This table gives the net spin moment per atom and mean nearest-neighbour distance of 13 films that contain vanadium, as obtained from PBEsol calculations carried out in the unnamed plane-wave code.

| crystal | crystal structure | film | net moment per atom (μB) | mean nearest-neighbour distance (Å) |
|---|---|---|---|---|
| Hf2VSi3C6(11-20) | – | 10 Å, V at the surface | 0.08 | 1.912 |
| VWMo3C5(010) | – | 14 Å, V at the surface | 0.09 | 2.117 |
| V13Cr3Pt2(101) | – | 11 Å, Cr at the surface | 0.16 | 2.431 |
| HfVSe4(001) | P2_1/c | 6.0 Å | 0.17 | 2.403 |
| ZrVSe4(010) | Pc | 6.3 Å | 0.17 | 2.403 |
| MgVO3(010) | Cmcm | 5.1 Å | 0.20 | 1.815 |
| V3CuRu2(110) | – | 13 Å, Cu at the surface | 0.24 | 2.527 |
| Li2VAlO4(100) | – | 10 Å, V at the surface | 0.25 | 1.853 |
| Li10V3Al5Co2O20(100) | – | 10 Å, Co at the surface | 0.25 | 1.855 |
| NbVIr2(101) | – | 9 Å, V at the surface | 0.26 | 2.594 |
| VO2(101) | rutile | 4.8 Å | 0.33 | 1.768 |
| CsVBr3(11-20) | P6_3/mmc | 14.9 Å | 0.59 | 2.785 |
| V2Mn2O7(110) | C2/m | 5.0 Å | 0.91 | 1.775 |

The mean nearest-neighbour distance is largest for CsVBr3(11-20) (2.785 Å) and smallest for VO2(101) (1.768 Å). We find no clear connection between the mean nearest-neighbour distance and the net spin moment per atom for these crystals. VO2(101) and V2Mn2O7(110) have nearly the same mean nearest-neighbour distance (1.768 Å and 1.775 Å), but their net spin moment per atom differs clearly: 0.33 μB for VO2(101) and 0.91 μB for V2Mn2O7(110).